Crystals that contain selenium, with calculated formation energy, density and mean nearest-neighbour distance

Listed here are 9 crystals that contain selenium together with their formation energy, density and mean nearest-neighbour distance. The values were computed with rev-vdW-DF2 in VASP. Mean atomic masses follow from the formulas alone and are not part of the computed results.

\begin{tabular}{lrrrrr}
\hline
crystal & structure & formation energy (eV/atom) & density (g/cm³) & mean atomic mass (u) & mean nearest-neighbour distance (Å) \\
\hline
MgSe2 & Pa-3 & -0.89 & 4.480 & 60.75 & 2.5157 \\
Mo4Te2SeS5 & P3m1 & -0.75 & 6.126 & 73.19 & 2.4816 \\
V2PtSnSe8 & P3m1 & -0.47 & 6.564 & 87.29 & 2.5724 \\
SnPb2Te2Se & P3m1 & -0.42 & 7.500 & 144.55 & 3.1427 \\
CdSnTeSe & P4/nmm & -0.37 & 6.568 & 109.42 & 2.9668 \\
Ge4Sn4Se7S & P1 & -0.37 & 5.579 & 84.39 & 2.6158 \\
Ge2SbAsSe5 & P3m1 & -0.22 & 5.685 & 81.87 & 2.7690 \\
BiSb3Te4Se2 & R3m & -0.20 & 6.607 & 124.26 & 3.0082 \\
PtReTe2Se2 & Pm & -0.07 & 9.544 & 132.41 & 2.5706 \\
\hline
\end{tabular}

The mean nearest-neighbour distance ranges from 2.4816 Å for Mo4Te2SeS5 to 3.1427 Å for SnPb2Te2Se. The data show that a larger mean nearest-neighbour distance is usually found alongside a higher mean atomic mass. Against the tendency, PtReTe2Se2 shows a higher mean atomic mass than Ge2SbAsSe5 (132.41 u against 81.87 u) together with a smaller mean nearest-neighbour distance (2.5706 Å against 2.7690 Å).